### Computed values of electron affinity, ionisation energy and band gap in films that contain oxygen

SIESTA was used with LDA to calculate electron affinity, ionisation energy and band gap. The calculations cover 10 films that contain oxygen. The table below gives the results. HSE06 was used for an earlier relaxation of the crystal structures.

| crystal | crystal structure | film | electron affinity (eV) | ionisation energy (eV) | band gap (eV) |
|---|---|---|---|---|---|
| ZnGeO3(10-11) | R-3 | 4.1 Å | 4.15 | 6.4 | 2.3 |
| BaMoO4(001) | I4_1/a | 6.3 Å | 2.70 | 6.7 | 4.0 |
| Ga2O3(010) | Pbcn | 10.0 Å | 5.95 | 6.9 | 1.0 |
| CaAl2O4(010) | P2_1/m | 7.5 Å | 1.45 | 5.7 | 4.3 |
| TaGaO4(001) | P2/c | 9.9 Å | 4.31 | 7.1 | 2.8 |
| HfO2(101) | P4_2/nmc | 8.8 Å | 2.99 | 7.0 | 4.0 |
| K2Ge2Pb2O7(10-10) | P-3 | 15.0 Å | 2.28 | 4.7 | 2.4 |
| ZrGeO4(101) | I4_1/a | 8.8 Å | 2.99 | 6.2 | 3.2 |
| ScTaO4(110) | P2/c | 7.3 Å | 3.45 | 6.9 | 3.5 |
| TaNO(110) | P2_1/c | 3.5 Å | 4.22 | 5.9 | 1.7 |

For CaAl2O4(010), the band gap is 4.3 eV. No other crystal in the table reaches this value. At the other end, Ga2O3(010) has the smallest band gap, 1.0 eV. The electron affinity and the band gap mostly move in opposite directions. Where the electron affinity is larger, the band gap is usually smaller. ScTaO4(110) and K2Ge2Pb2O7(10-10) are an example of an exception. Although the electron affinity of ScTaO4(110) is larger, at 3.45 eV against 2.28 eV, its band gap is larger, at 3.5 eV against 2.4 eV.